The following table summarizes calculated volume per atom and density of states near the Fermi level for 10 crystals of three elements. The calculations employed PBEsol as implemented in VASP 6.6.1. The mean atomic mass is not a computed quantity but follows directly from the chemical formula.

```
crystal,structure,volume per atom (Å³),DOS within 0.2 eV of the Fermi level (states/eV per atom),mean atomic mass (u)
AuSnSb,Pmn2_1,25.249,0.4,145.8
GaTlTe2,R-3m,28.027,0.4,132.3
MnCoPb,half-Heusler,18.098,1.0,107.0
In5Te3S2,I4/mmm,26.562,0.4,102.1
LiZn2Pt,Heusler,13.599,0.3,83.2
Nb4As2O,P-6m2,16.383,0.4,76.8
SrCu2As2,P-3m1,20.085,0.7,72.9
Nb2Cd3P4,P-43m,21.586,0.7,71.9
TiCrP,P-62m,12.395,0.5,43.6
TiMoC2,R-3m,9.970,0.3,42.0
```

The volume per atom ranges from 9.970 Å³ for TiMoC2 to 28.027 Å³ for GaTlTe2. Crystals with a higher mean atomic mass tend to have a larger volume per atom. This tendency is not without exceptions. Although LiZn2Pt has the higher mean atomic mass (83.2 u against 71.9 u for Nb2Cd3P4), its volume per atom of 13.599 Å³ is smaller than that of Nb2Cd3P4, 21.586 Å³.